Calculated values: formation energy and Debye temperature of crystals of three elements

Calculation setup: PET-OMAD-S, code UPET 0.3.1. The table gives formation energy and Debye temperature for 10 crystals of three elements. Unlike the other columns, mean atomic mass follows from the formula and was not calculated.

<table>
<tr><th>crystal</th><th>structure</th><th>formation energy (eV/atom)</th><th>elastic Debye temperature (K)</th><th>mean atomic mass (u)</th></tr>
<tr><td>SiGe5N8</td><td>I-4</td><td>-0.32</td><td>647</td><td>36</td></tr>
<tr><td>Al2TeS2</td><td>I4_1md</td><td>-0.85</td><td>286</td><td>49</td></tr>
<tr><td>Mg3CuAg4</td><td>C222</td><td>-0.14</td><td>262</td><td>71</td></tr>
<tr><td>TiPtSi</td><td>half-Heusler</td><td>-0.98</td><td>360</td><td>90</td></tr>
<tr><td>V3Rh12Sb</td><td>Im-3m</td><td>-0.37</td><td>487</td><td>94</td></tr>
<tr><td>Sr4Te3S</td><td>Pm-3m</td><td>-1.79</td><td>230</td><td>96</td></tr>
<tr><td>In5Sb4As</td><td>R3m</td><td>-0.09</td><td>197</td><td>114</td></tr>
<tr><td>SiPb2C</td><td>P-4m2</td><td>1.10</td><td>218</td><td>114</td></tr>
<tr><td>MgHf2Nb</td><td>Pmm2</td><td>0.18</td><td>240</td><td>119</td></tr>
<tr><td>InAg6Pb</td><td>P4/mmm</td><td>0.02</td><td>166</td><td>121</td></tr>
</table>

- Crystals with a higher Debye temperature tend to have a lower mean atomic mass, though not without exceptions.
- Compare V3Rh12Sb with Al2TeS2: Debye temperature 487 K against 286 K, so V3Rh12Sb has the higher Debye temperature. Its mean atomic mass, 94 u, is still higher than the 49 u of Al2TeS2.
- The highest Debye temperature in the table belongs to SiGe5N8 (647 K), the lowest to InAg6Pb (166 K).